We report the band gap and effective hole mass of 16 crystals of four elements. Each value was calculated with SCAN, as implemented in VASP.

| crystal | structure | band gap (eV) | hole mass (mₑ) |
|---|---|---|---|
| Na6SbAsO8 | P23 | 3.207 | 4.1 |
| Mg4HfSiO8 | F-43m | 5.183 | 2.7 |
| Sc2AlGaN4 | I-4 | 3.155 | 2.6 |
| KLaZr2O6 | Amm2 | 3.757 | 1.4 |
| Ba2TiSnO6 | P4/mmm | 2.930 | 1.2 |
| BaZrAl2O6 | R32 | 3.515 | 1.0 |
| LuYAl2O6 | R32 | 5.981 | 0.9 |
| BaNa2SiTe4 | I-42m | 1.385 | 0.7 |
| MgTiAl2O6 | P4/mmm | 0.606 | 0.7 |
| Sc3Al2GaN6 | Cm | 2.691 | 0.6 |
| Ca2Mg4Se3S3 | P2/c | 2.916 | 0.5 |
| AlAuAsCl | R3m | 1.198 | 0.4 |
| Al3GaInP5 | R3m | 1.440 | 0.4 |
| YScAl2N4 | P4/mmm | 0.840 | 0.3 |
| RbPbI2Br | P4/mmm | 1.552 | 0.1 |
| Ga2BSbAs2 | P3m1 | 0.886 | 0.1 |

Crystals that contain oxygen, 7 in number, have a mean effective hole mass of 1.7 mₑ, whereas the others have one of 0.6 mₑ. Crystals with a larger effective hole mass tend to have a larger band gap as well. Compared with RbPbI2Br, MgTiAl2O6 has a larger effective hole mass (0.7 mₑ against 0.1 mₑ) but a smaller band gap (0.606 eV against 1.552 eV), contrary to the trend. Na6SbAsO8 and LuYAl2O6 likewise do not follow the tendency. The effective hole mass is larger for Na6SbAsO8 (4.1 mₑ) than for LuYAl2O6 (0.9 mₑ), whereas the band gap is smaller for Na6SbAsO8 (3.207 eV) than for LuYAl2O6 (5.981 eV).